### Net spin moment per atom and degree of spin polarisation near the Fermi level of crystals of space group P-6m2

Here we compare net spin moment per atom and degree of spin polarisation near the Fermi level for 9 crystals of space group P-6m2. The values come from calculations with PBEsol, run in GPAW. Before these calculations, the crystal structures had been relaxed with another method, PBE. One column is different. The mean atomic mass comes from the formula, not from the calculations.

```
crystal    net moment per atom (μB)  mean atomic mass (u)  degree of spin polarisation (%)
AlCo6Mo                       0.564                    60                             48.0
Co5Cu                         1.332                    60                             61.5
Fe5Ni                         0.366                    56                             11.7
Ru4SiPb                       0.188                   107                             24.3
CsLuMn2O6                     0.569                    51                             29.2
Fe2CoPd                       1.830                    69                             72.4
Mn3Cr3Bi2                     0.798                    92                             20.4
CoRhRu2                       0.255                    91                              4.4
PdRu4Si                       0.144                    90                              2.4
```

The highest degree of spin polarisation near the Fermi level belongs to Fe2CoPd (72.4 %). The lowest degree of spin polarisation near the Fermi level belongs to PdRu4Si (2.4 %). Look at degree of spin polarisation near the Fermi level and net spin moment per atom side by side. A higher degree of spin polarisation near the Fermi level usually comes with a larger net spin moment per atom. AlCo6Mo goes against this. Its degree of spin polarisation near the Fermi level is higher than that of Mn3Cr3Bi2, 48.0 % against 20.4 %. Yet its net spin moment per atom is smaller: 0.564 μB against 0.798 μB.